# The volume per atom, minimum optical phonon frequency and maximum zone-centre phonon frequency without LO shift of crystals that contain calcium

The 10 crystals that contain calcium in the following table are characterised by their volume per atom, minimum optical phonon frequency and maximum zone-centre phonon frequency without LO shift, each value being the result of a calculation with PET-OMat-S in UPET.

| crystal | structure | volume per atom (Å³) | min. optical phonon at Γ (cm⁻¹) | max. phonon at Γ, no LO shift (cm⁻¹) |
|---|---|---|---|---|
| SrCaFePbO6 | F-43m | 13.443 | -205 | 617 |
| CaCu2P2 | I4/mmm | 15.703 | -32 | 381 |
| BaCaSb4 | Pm | 32.981 | 41 | 172 |
| Ca4Sb2O | I4/mmm | 25.954 | 59 | 324 |
| Ca2HfVO6 | P4/mmm | 12.731 | -156 | 849 |
| CaCoF4 | Cmmm | 14.153 | 35 | 455 |
| CaCu2SnSe3S | Cm | 25.382 | 43 | 307 |
| Ca2MgZnI2N2 | Cmm2 | 25.427 | 52 | 544 |
| CaGa2Si2 | P4mm | 24.231 | 40 | 312 |
| Ca3Mn2O8 | R-3m | 12.849 | -116 | 871 |

A tendency can be seen between the two properties, in that a higher minimum optical phonon frequency usually comes with a larger volume per atom. Compare Ca2MgZnI2N2 and BaCaSb4. Although the minimum optical phonon frequency of Ca2MgZnI2N2 is higher (52 cm⁻¹ against 41 cm⁻¹), its volume per atom (25.427 Å³) is smaller than the 32.981 Å³ of BaCaSb4. Among these crystals the volume per atom is largest for BaCaSb4, at 32.981 Å³, and smallest for Ca2HfVO6, at 12.731 Å³. The phonon frequencies are listed in the table below, with imaginary frequencies written as negative numbers by convention, so any negative entry marks a structure that is unstable in this form. The calculations leave open whether all of the crystals considered can be made, and a number of them exist only on paper.